**Crystals of space group Pmn2_1 compared by densities of states near the Fermi level**

The densities of states near the Fermi level of 6 crystals of space group Pmn2_1 were calculated with PW91, using GPAW 26.7.0, and are collected in the table. All structures were first relaxed using PBEsol. Unlike the other columns, the mean atomic mass comes directly from the formula.

```
crystal  mean atomic mass (u)  DOS within 0.2 eV of the Fermi level (states/eV per atom)
WMoC                     97.3                                                       0.54
NbWC                     96.3                                                       0.44
ZrPtSi2                  85.6                                                       0.27
VWC                      82.3                                                       0.52
Pd2SiGe                  78.4                                                       0.24
Si2GeC                   35.2                                                       0.13
```

Crystals with a higher density of states near the Fermi level mostly have a higher mean atomic mass as well. The tendency does not hold for VWC and NbWC. Although VWC has the higher density of states near the Fermi level of the two (0.52 states/eV per atom, 0.44 states/eV per atom), its mean atomic mass of 82.3 u is lower than the 96.3 u of NbWC.

The highest density of states near the Fermi level belongs to WMoC (0.54 states/eV per atom) and the lowest to Si2GeC (0.13 states/eV per atom). Splitting the table, the 3 crystals that contain silicon average 0.21 states/eV per atom in density of states near the Fermi level, while the others average 0.50 states/eV per atom.